Single layers: electron affinity and minimum direct gap

The following table gives electron affinity and minimum direct gap for each of 11 single layers, as calculated at the PBEsol+D3 level in PySCF 2.15.1. Before these calculations, all structures were relaxed with PBE+D3(BJ).

```
crystal   electron affinity (eV)  minimum direct gap (eV)
CdCl2                        4.2                     3.90
InSe                         4.4                     1.67
In3Se2S                      4.6                     1.73
In2SeS                       3.8                     1.82
Sb2TeSe2                     4.6                     1.00
BiSb3Te6                     4.3                     0.90
BaSnF4                       1.3                     4.44
BiSbI6                       4.0                     2.45
Sb2Te2Se                     4.3                     0.93
Sb2S2IBr                     4.0                     1.75
Bi3SbTe6                     4.4                     1.13
```

When the crystals are compared pairwise, the one with the larger electron affinity mostly has the smaller minimum direct gap. Not every pair follows the rule. For In3Se2S the electron affinity is 4.6 eV and for BiSb3Te6 it is 4.3 eV, yet the minimum direct gap of In3Se2S (1.73 eV) is larger than that of BiSb3Te6 (0.90 eV).